## Results on net spin moment per atom and work function for sheets that contain tellurium

Calculations with GPAW at the LDA level have now been completed for 7 sheets that contain tellurium, and the table gives their net spin moment per atom and work function. As input, the calculations used structures previously relaxed with rev-vdW-DF2.

| crystal | form | net moment per atom (μB) | work function (eV) |
|---|---|---|---|
| FeTe | 4 layers | 0.973 | 4.4 |
| CrTe2 | single layer | 0.787 | 5.3 |
| HfCrTe2S2 | 2 layers | 0.406 | 5.5 |
| VTeSe | 2 layers | 0.273 | 5.1 |
| VTe2 | turned 180°, Te over V | 0.263 | 5.3 |
| HfVTe4 | 2 layers | 0.212 | 5.0 |
| HfVTe2S2 | single layer | 0.184 | 5.3 |

- The largest net spin moment per atom in the table belongs to FeTe, at 0.973 μB, and the smallest to HfVTe2S2, at 0.184 μB.
- In this table, work function and net spin moment per atom show no clear relation to each other.
- The 4 crystals that contain vanadium have a mean net spin moment per atom of 0.233 μB, and the others one of 0.722 μB.